For 9 crystals of two elements, degree of spin polarisation near the Fermi level and Fermi velocity were calculated with rSCAN in VASP and are given in the table. Mean atomic masses were taken from the formulas and were not a result of the calculations.

| crystal | structure | degree of spin polarisation (%) | mean Fermi velocity (×10⁵ m/s) | mean atomic mass (u) |
|---|---|---|---|---|
| CoO | rock salt | 99.52 | 0.8 | 37.5 |
| Al2Mo | antifluorite | 25.26 | 5.8 | 50.0 |
| FeCo | Cmmm | 49.12 | 5.4 | 57.4 |
| Fe3Sn | Fm-3m | 65.04 | 3.1 | 71.6 |
| NbV | CsCl type | 43.49 | 4.6 | 71.9 |
| InNi3 | Cu3Au type | 65.39 | 3.0 | 72.7 |
| VRh | CsCl type | 78.00 | 3.2 | 76.9 |
| FeAg | P4/mmm | 54.99 | 5.4 | 81.9 |
| MnAu2 | I4/mmm | 13.44 | 8.7 | 149.6 |

In Fermi velocity, the table spanned 0.8 ×10⁵ m/s (CoO) to 8.7 ×10⁵ m/s (MnAu2). In most pairs of crystals, the one with the higher Fermi velocity had the lower degree of spin polarisation near the Fermi level. FeAg and NbV did not fit the tendency. FeAg had the higher Fermi velocity, 5.4 ×10⁵ m/s against 4.6 ×10⁵ m/s, and still the higher degree of spin polarisation near the Fermi level, 54.99 % against 43.49 %.